Point defects in crystals that contain aluminium and their distance to the site's neighbours and substitution energy

PBE calculations performed in VASP provide the distance to the site's neighbours and substitution energy of the 8 point defects in crystals that contain aluminium collected here.

| crystal | crystal structure | defect | mean distance to neighbours (Å) | substitution energy (eV) |
|---|---|---|---|---|
| Al2GaInN4 | Pm | Ge-doped, cell of 32 atoms | 1.93 | 3.70 |
| GaAlN2 | Pmc2_1 | Zn-doped, cell of 32 atoms | 2.03 | 4.46 |
| V2AlC | P6_3/mmc | Nb-doped, cell of 32 atoms | 2.13 | 0.24 |
| Al3Ga3PN5 | P3m1 | Cd-doped, cell of 36 atoms | 2.24 | 1.20 |
| Al4AsP3 | R3m | Ge-doped, cell of 32 atoms | 2.44 | 1.86 |
| MgAl3B8 | P6/mmm | In-doped, cell of 48 atoms | 2.56 | 2.71 |
| BaAlGe | P-6m2 | Sn-doped, +2.25% biaxial strain in the (0001) plane, cell of 24 atoms | 2.74 | −0.04 |
| TiAl4Cu | P4/nmm | Zr-doped, cell of 24 atoms | 2.88 | −0.17 |

A higher substitution energy is, for most entries, accompanied by a smaller distance to the site's neighbours. Compared with Nb-doped V2AlC, In-doped MgAl3B8 combines a higher substitution energy (2.71 eV versus 0.24 eV) with a larger distance to the site's neighbours (2.56 Å versus 2.13 Å), contrary to the tendency stated above. The substitution energy ranges from −0.17 eV for Zr-doped TiAl4Cu to 4.46 eV for Zn-doped GaAlN2. Here the defects are neutral, and the energies are for atoms exchanged with the pure elements.